Calculated band gap and mean nearest-neighbour distance for sheets that contain chlorine

For 11 sheets that contain chlorine I computed the band gap and mean nearest-neighbour distance using LDA as implemented in GPAW. The values are collected below.

| crystal | form | band gap (eV) | mean nearest-neighbour distance (Å) |
|---|---|---|---|
| NbBiCl | 2 layers | 0.000 | 2.6540 |
| CdCl2 | single layer | 3.956 | 2.5898 |
| ZrCl2 | single layer | 0.549 | 2.5640 |
| Mg3ICl5 | 2 layers | 4.746 | 2.5077 |
| TaInPCl | single layer | 0.000 | 2.4803 |
| InCuAsCl | single layer | 0.000 | 2.4632 |
| Nb3Cl8 | single layer | 0.000 | 2.4326 |
| ScCuAsCl | single layer | 0.000 | 2.4218 |
| GaCuAsCl | single layer | 0.000 | 2.3808 |
| CuCl | single layer | 1.440 | 2.3024 |
| AlCl3 | single layer | 5.449 | 2.3009 |

The largest mean nearest-neighbour distance here belongs to NbBiCl, at 2.6540 Å. At the other end is AlCl3, with 2.3009 Å. Knowing the mean nearest-neighbour distance of a crystal in this table tells me little about its band gap. The mean nearest-neighbour distance hardly differs between CuCl (2.3024 Å) and AlCl3 (2.3009 Å), while the band gap does, 1.440 eV against 5.449 eV.